Calculated volume per atom, maximum zone-centre phonon frequency without LO shift and shear modulus of crystals of three elements

We begin with a table of 17 crystals of three elements and their volume per atom, maximum zone-centre phonon frequency without LO shift and shear modulus. The values come from calculations with PET-OMat-S, carried out in UPET 0.3.1.

| crystal | structure | volume per atom (Å³) | max. phonon at Γ, no LO shift (cm⁻¹) | shear modulus (GPa) |
|---|---|---|---|---|
| Ni6Si2C | P-62m | 10.150 | 511.2 | 84 |
| NbSi4C5 | P3m1 | 11.268 | 848.2 | 107 |
| Mg4Ni3Ag | Cmmm | 15.085 | 308.6 | 32 |
| VGeO4 | Cmmm | 10.041 | 777.5 | 118 |
| Ta2NbRu3 | P4/mmm | 16.171 | 191.2 | 72 |
| TaMoN2 | Pmm2 | 10.565 | 618.8 | 188 |
| BPC2 | P222_1 | 8.350 | 1002.6 | 247 |
| Mn2Ni3O5 | R-3m | 10.214 | 532.8 | 84 |
| Mn2AlP | P2_1 | 12.160 | 427.4 | 92 |
| Al5As3P2 | Cm | 22.418 | 416.6 | 42 |
| Hg3TeS2 | P3m1 | 30.173 | 252.6 | 12 |
| GaCu6Sb | Pmm2 | 13.695 | 221.1 | 36 |
| ScGa5N6 | P-4m2 | 12.231 | 698.6 | 81 |
| Al5FeCu4 | P4/mmm | 12.886 | 401.2 | 43 |
| GaIn5Sb6 | Pm | 35.448 | 184.9 | 18 |
| Ni2AgIr3 | P3m1 | 13.977 | 265.0 | 86 |
| InAlSb2 | P3m1 | 33.281 | 289.5 | 22 |

There is a tendency in the table for the maximum zone-centre phonon frequency without LO shift to be lower where the volume per atom is larger. The tendency is not without exceptions. Compare Al5As3P2 with GaCu6Sb: the volume per atom of Al5As3P2, 22.418 Å³, is larger than the 13.695 Å³ of GaCu6Sb, and yet the maximum zone-centre phonon frequency without LO shift of Al5As3P2, 416.6 cm⁻¹, is higher than that of GaCu6Sb, 221.1 cm⁻¹. The maximum zone-centre phonon frequency without LO shift ranges from 184.9 cm⁻¹ for GaIn5Sb6 to 1002.6 cm⁻¹ for BPC2. Among the crystals, 3 contain carbon. Their mean maximum zone-centre phonon frequency without LO shift is 787.3 cm⁻¹, against 399.0 cm⁻¹ for the other crystals.